Table of formation energy, density and mean nearest-neighbour distance for crystals that contain copper

Ran 12 crystals that contain copper in UPET with PET-OMAD-S. The table lists the resulting formation energy, density and mean nearest-neighbour distance.

\begin{tabular}{lrrrr}
\hline
crystal & structure & formation energy (eV/atom) & density (g/cm³) & mean nearest-neighbour distance (Å) \\
\hline
HfCu & R-3m & 0.146 & 11.78 & 2.7640 \\
TiTaCu2 & Heusler & 0.087 & 10.34 & 2.6481 \\
Li2CuSb & P6\_3/mmc & -0.413 & 4.68 & 2.6332 \\
MgCu & P4mm & -0.041 & 4.70 & 2.6202 \\
HfCu2 & I4/mmm & -0.135 & 11.58 & 2.6191 \\
AlInCu & half-Heusler & -0.044 & 6.32 & 2.5974 \\
CuRu3 & Pmm2 & 0.238 & 11.76 & 2.5834 \\
Ti2CuRu & P4mm & -0.218 & 7.70 & 2.5631 \\
GaCuRu & I4mm & -0.027 & 10.09 & 2.5378 \\
CuSbS2 & Amm2 & -0.104 & 5.62 & 2.4538 \\
GaInCu2S4 & I-42m & -0.561 & 4.69 & 2.3030 \\
CuAgS & Cmcm & -0.102 & 6.39 & 2.3022 \\
\hline
\end{tabular}

Where the density is higher, the formation energy is mostly higher as well. Compare HfCu2 and MgCu. HfCu2 has the higher density, 11.58 g/cm³ against 4.70 g/cm³. But its formation energy is lower, −0.135 eV/atom against −0.041 eV/atom. Ti2CuRu also goes against the trend when compared with AlInCu. Its density is higher (7.70 g/cm³ vs. 6.32 g/cm³). Yet its formation energy is lower (−0.218 eV/atom vs. −0.044 eV/atom). Density is almost equal for HfCu2 and CuRu3, at 11.58 g/cm³ and 11.76 g/cm³. But formation energy is −0.135 eV/atom for HfCu2 and 0.238 eV/atom for CuRu3.